Films with (001) faces and their minimum direct gap, ionisation energy and electron affinity

This table contains 9 films with (001) faces. Their minimum direct gap, ionisation energy and electron affinity were computed with HSE06@PBE in GPAW. The structures used had been relaxed beforehand with PBEsol.

```
crystal,crystal structure,film,minimum direct gap (eV),ionisation energy (eV),electron affinity (eV)
LiF(001),rock salt,16.0 Å,8.83,9.446,0.725
MgGeO3(001),C2/m,18.7 Å,4.42,7.789,3.394
ZrHfO4(001),P2/c,7.9 Å,5.44,7.145,1.709
CsI(001),rock salt,7.6 Å,4.88,6.123,1.238
PbSe(001),rock salt,9.1 Å,1.09,4.654,3.568
C(001),Ia-3,"6.7 Å, H-capped",3.38,4.193,0.817
YN(001),rock salt,9.7 Å,1.36,3.894,2.536
NaSb(001),P2_1/c,11.0 Å,1.41,3.796,2.458
LiMgN(001),Pnma,12.5 Å,1.54,3.645,2.317
```

With 3.568 eV, the electron affinity of PbSe(001) is the largest in the table. That of LiF(001), 0.725 eV, is the smallest. In most cases, the electron affinity is smaller where the minimum direct gap is larger. The tendency is not followed by MgGeO3(001) and NaSb(001). Although the minimum direct gap of MgGeO3(001) is larger (4.42 eV against 1.41 eV), its electron affinity is larger than that of NaSb(001) (3.394 eV against 2.458 eV).